Sheets that contain sulfur, calculated interlayer binding energy, band gap and layer spacing

We calculated interlayer binding energy, band gap and layer spacing for 8 sheets that contain sulfur with PBE+D3(BJ), using GPAW 26.7.0. The table gives the results.

| crystal | form | binding energy of the two layers (J/m²) | band gap (eV) | layer spacing (Å) |
|---|---|---|---|---|
| GaInS2 | turned 180°, S over a hollow | 0.2829 | 1.46 | 7.8891 |
| In2SeS | parallel, S over a hollow | 0.2929 | 1.20 | 8.2054 |
| WSeS | parallel, Se over S | 0.3699 | 1.09 | 6.8365 |
| In2S3 | parallel, S over a deeper S | 0.3415 | 0.84 | 8.8275 |
| SnSeS | turned 180°, S over S | 0.3168 | 0.69 | 5.9884 |
| MoTeS | turned 180°, Te over Mo | 0.5834 | 0.00 | 6.4349 |
| Ta2SiS2 | parallel, S over S | 0.3896 | 0.00 | 9.1861 |
| TaS2 | parallel, S over S | 0.3821 | 0.00 | 6.3720 |

The 3 crystals that contain indium have a mean band gap of 1.17 eV, the others one of 0.36 eV. Where the band gap is larger, the interlayer binding energy is mostly lower. One exception is WSeS compared with SnSeS: its band gap is larger (1.09 eV against 0.69 eV), but its interlayer binding energy is higher (0.3699 J/m² against 0.3168 J/m²).